# Calculated values of density, Young's modulus and lattice parameter b across crystals of space group Pm that contain molybdenum

This table summarises the density, Young's modulus and lattice parameter b of 6 crystals of space group Pm that contain molybdenum. Each value comes from an EAM calculation run in LAMMPS 22 Jul 2025.

| crystal | density (g/cm³) | Young's modulus (GPa) | b (Å) |
|---|---|---|---|
| TaCo3Ni3Mo | 10.8 | 122 | 4.166 |
| AlW2Mo3 | 11.6 | 254 | 4.526 |
| TaW2Mo3 | 14.4 | 321 | 4.496 |
| TaW4Mo3 | 14.9 | 303 | 5.145 |
| TaW5Mo2 | 16.7 | 350 | 4.500 |
| Ta3W4Mo | 16.9 | 299 | 5.156 |

The density ranges from 10.8 g/cm³ for TaCo3Ni3Mo to 16.9 g/cm³ for Ta3W4Mo. There is a broad tendency for a higher density to go with a larger lattice parameter b. Compare TaW2Mo3 with AlW2Mo3: the former has the higher density, at 14.4 g/cm³ against 11.6 g/cm³, but its lattice parameter b of 4.496 Å is smaller than the 4.526 Å of AlW2Mo3.